### Results for films with (010) faces: electron affinity, ionisation energy and minimum direct gap

The table lists 7 films with (010) faces with their electron affinity, ionisation energy and minimum direct gap. All values were calculated with r2SCAN in the unnamed plane-wave code.

```
crystal         crystal structure    film  electron affinity (eV)  ionisation energy (eV)  minimum direct gap (eV)
Li2O(010)                    Pnma   6.2 Å                    1.00                    3.96                    2.959
OsP2(010)                    Pnnm   5.9 Å                    4.89                    5.27                    0.625
LaSbO4(010)                  Pbcn  19.4 Å                    2.00                    5.47                    3.469
Ta2O5(010)                   Pmmn  19.7 Å                    4.33                    5.87                    2.455
ZnGaAgSe3(010)                 Cm   8.0 Å                    3.90                    5.88                    1.979
SrSnS3(010)                  Pnma   5.8 Å                    4.38                    6.41                    2.039
BaZnF4(010)                Cmc2_1  14.6 Å                    2.13                    7.54                    5.430
```

Across these crystals, the electron affinity says little about the ionisation energy. The 3 crystals that contain oxygen have a mean ionisation energy of 5.10 eV. The others have a mean of 6.28 eV.